Effective electron mass, effective hole mass and band gap in a set of crystals that contain gallium

For 14 crystals that contain gallium we calculated the effective electron mass, effective hole mass and band gap with LDA, using GPAW 26.7.0, and the results are collected in the following table. All structures used here had first been relaxed with HSE06. The mean atomic mass simply follows from each formula and does not come from the calculations.

```
crystal	structure	electron mass (mₑ)	hole mass (mₑ)	band gap (eV)	mean atomic mass (u)
GaBN2	P-4m2	0.454	0.546	3.11	27
GaSiO3	P-31m	0.397	0.576	3.79	29
Al3GaAs2P2	P-1	0.252	0.343	0.40	45
Al5Ga3As4P4	Cm	0.221	0.286	0.39	48
AlGa3As2P2	P-1	0.204	0.195	0.38	56
Ga2AsP	P2_1/m	0.181	0.141	0.35	61
ZnGaCuS3	Cm	0.118	0.362	0.41	49
ZnGa2CdCu2S6	P1	0.094	0.274	0.30	53
Al3GaIn6P10	C2	0.093	0.196	1.02	57
AlGaIn3P5	C222_1	0.081	0.178	0.95	60
AlGa2As2P	Imm2	0.075	0.172	1.15	58
GaAlAs2	P3m1	0.070	0.148	0.72	62
AlGa3In6P10	C2	0.070	0.155	0.80	62
RbGaSbH	P3m1	0.045	0.085	0.52	69
```

Of the crystals in the table, GaSiO3 has the largest effective hole mass, at 0.576 mₑ, and RbGaSbH has the smallest effective hole mass, at 0.085 mₑ. On the whole, the effective hole mass goes down as the mean atomic mass goes up: where the mean atomic mass is higher, the effective hole mass tends to be smaller. The tendency does not hold everywhere. Compare AlGa3In6P10 and Ga2AsP: the mean atomic mass is 62 u for AlGa3In6P10 and 61 u for Ga2AsP, while the effective hole mass is 0.155 mₑ for AlGa3In6P10 and 0.141 mₑ for Ga2AsP, so the effective hole mass of AlGa3In6P10 is larger.